## Crystals that contain bromine: formation energy, effective electron mass and band gap

This section collects formation energy, effective electron mass and band gap for 11 crystals that contain bromine. The values are results of PBE calculations carried out with CP2K. The mean atomic mass listed in the table is not a calculated result. It follows directly from the chemical formula. The band gaps from PBE are generally somewhat smaller than measured band gaps. It should be kept in mind that these calculations do not establish whether each crystal can actually be made. Some are known only as computed structures.

| crystal | mean atomic mass (u) | formation energy (eV/atom) | electron mass (mₑ) | band gap (eV) |
|---|---|---|---|---|
| LaSc2S4Br (P4/mmm) | 54.62 | -1.92 | 0.73 | 0.61 |
| K2SnPbBr6 (P4/mmm) | 88.35 | -1.27 | 0.17 | 1.01 |
| Na2CuBr2Cl (P3m1) | 50.80 | -1.17 | 0.31 | 1.08 |
| CsKBa4As2Br4 (Imm2) | 99.23 | -1.63 | 0.29 | 1.10 |
| Na2AuBr2Cl (P3m1) | 73.03 | -1.08 | 0.35 | 1.16 |
| Hf2AsBrO2 (P2_1) | 90.63 | -2.17 | 0.87 | 1.20 |
| CsRbPtBr3Cl3 (R3m) | 84.39 | -1.26 | 0.80 | 1.61 |
| RbKSeBr6 (P4_2/mmc) | 75.88 | -1.05 | 0.41 | 1.61 |
| Li4AgBr5 (R-3m) | 53.52 | -1.40 | 0.42 | 2.87 |
| Na2InBr2Cl (P3m1) | 59.34 | -1.42 | 0.82 | 2.90 |
| LaYBr3Cl3 (P-6) | 71.73 | -2.24 | 1.18 | 3.55 |

When the crystals are compared pairwise, the one with the larger effective electron mass mostly has the larger band gap too. An exception is found in LaSc2S4Br and CsKBa4As2Br4. The effective electron mass is 0.73 mₑ for LaSc2S4Br and 0.29 mₑ for CsKBa4As2Br4, so LaSc2S4Br has the larger effective electron mass, while its band gap, 0.61 eV, is smaller than that of CsKBa4As2Br4, 1.10 eV. The same kind of deviation is seen between Hf2AsBrO2 and Li4AgBr5. The effective electron mass of Hf2AsBrO2 is larger than that of Li4AgBr5 (0.87 mₑ and 0.42 mₑ), and yet the band gap of Hf2AsBrO2 is smaller, at 1.20 eV against 2.87 eV. The effective electron mass ranges from 0.17 mₑ for K2SnPbBr6 to 1.18 mₑ for LaYBr3Cl3. Averaged over the 3 crystals that contain potassium, the effective electron mass is 0.29 mₑ. For the remaining crystals the average is 0.68 mₑ.